Density, net spin moment per atom and mean nearest-neighbour distance of crystals of four elements

This entry gives density, net spin moment per atom and mean nearest-neighbour distance for 7 crystals of four elements. The values come from r2SCAN calculations in the unnamed plane-wave code. The column for mean atomic mass is not computed. It is taken from the chemical formula.

```
crystal             density (g/cm³)  mean atomic mass (u)  net moment per atom (μB)  mean nearest-neighbour distance (Å)
Fe6SiGeB (P-6)                7.463                    50                     1.505                               2.2540
SrLaFe2O5 (P4/mmm)            5.921                    46                     0.968                               2.1242
Cs2V2I3Br3 (P-3m1)            4.421                    99                     0.600                               2.9897
TiFeCu2Se4 (I-42m)            5.173                    68                     0.000                               2.4183
Fe5Co2Ni2Pt (P4mm)            9.853                    71                     2.078                               2.4813
Hf2TiNbO8 (C2/m)              7.226                    52                     0.083                               2.0067
Mg4Zn3NiO8 (P3m1)             4.235                    30                     0.125                               1.9679
```

Mean nearest-neighbour distance and mean atomic mass tend to rise together. Where the mean nearest-neighbour distance is larger, the mean atomic mass is mostly higher. Fe6SiGeB goes against this: its mean nearest-neighbour distance is larger than that of Hf2TiNbO8 (2.2540 Å against 2.0067 Å), yet its mean atomic mass is lower (50 u against 52 u).